Calculations with r2SCAN in VASP 6.6.1 supply the volume per atom, Fermi velocity and net spin moment per atom of 6 crystals with the rock-salt structure, which the following table sets side by side. The mean atomic mass does not come from the calculations. It follows directly from the chemical formula.

```
crystal  mean atomic mass (u)  volume per atom (Å³)  mean Fermi velocity (×10⁵ m/s)  net moment per atom (μB)
DyAs                   118.71                 24.73                            0.52                     2.482
ErAs                   121.09                 24.20                            0.56                     1.456
DyP                     96.74                 22.76                            0.51                     2.491
TmP                     99.95                 22.11                            1.16                     0.909
TbN                     86.47                 14.70                            1.48                     3.027
CoH                     29.97                  6.26                            4.03                     0.711
```

The largest volume per atom belongs to DyAs (24.73 Å³) and the smallest to CoH (6.26 Å³). Crystals with a higher mean atomic mass mostly have a larger volume per atom as well. Compare ErAs with DyAs. The mean atomic mass is higher for ErAs, 121.09 u against 118.71 u, and still the volume per atom of ErAs is smaller: 24.20 Å³ against 24.73 Å³.